# Calculated minimum direct gaps of crystals that contain magnesium

Table 1 gives calculated values of minimum direct gaps for 17 crystals that contain magnesium. The calculations used PBEsol+D3(BJ) and were run in GPAW. The crystal structures were relaxed beforehand with r2SCAN. The column of mean atomic masses is derived from the formulas, not from the calculations.

| crystal | structure | mean atomic mass (u) | minimum direct gap (eV) |
|---|---|---|---|
| MgZn3Cd2O6 | Cm | 45 | 0.467 |
| MgBe3O4 | I-42m | 14 | 5.699 |
| Mg2Zn4Te3S3 | Cm | 66 | 0.629 |
| MgZnO2 | P3m1 | 30 | 1.716 |
| MgHg4S5 | I-4 | 99 | 0.218 |
| Mg2ZnHgTe3S | Pmm2 | 91 | 0.625 |
| MgZnO2 | Pna2_1 | 30 | 2.094 |
| MgZnIn4O8 | F-43m | 48 | 1.562 |
| MgBe2P2 | P-3m1 | 21 | 2.993 |
| MgZnO2 | R-3m | 30 | 2.934 |
| Mg3SeS2 | Cm | 36 | 2.879 |
| Mg3Zn2CdTe6 | P3m1 | 90 | 1.067 |
| Mg2TeSe | I-42d | 64 | 2.139 |
| MgSb2O6 | P4_2/mnm | 40 | 1.417 |
| K2BaMgP2O8 | P-3m1 | 31 | 5.571 |
| Mg2CdGeO4 | Cm | 37 | 1.117 |
| Mg3ZnO4 | P-6m2 | 25 | 2.692 |

Crystals with a larger minimum direct gap tend to have a lower mean atomic mass. One exception concerns Mg2TeSe and Mg2CdGeO4. Of the two, Mg2TeSe has the larger minimum direct gap, at 2.139 eV compared with 1.117 eV. Its mean atomic mass of 64 u is nevertheless higher than the 37 u found for Mg2CdGeO4. The tendency also fails for K2BaMgP2O8 and Mg3ZnO4. Of the two, K2BaMgP2O8 has the larger minimum direct gap, at 5.571 eV, while Mg3ZnO4 has 2.692 eV. The mean atomic mass of K2BaMgP2O8, at 31 u, is higher than that of Mg3ZnO4, at 25 u. Across the table, the minimum direct gap is largest for MgBe3O4 and smallest for MgHg4S5. The two values are 5.699 eV and 0.218 eV. The mean minimum direct gap is 0.884 eV over the 3 crystals that contain cadmium. Over all other crystals it is 2.369 eV.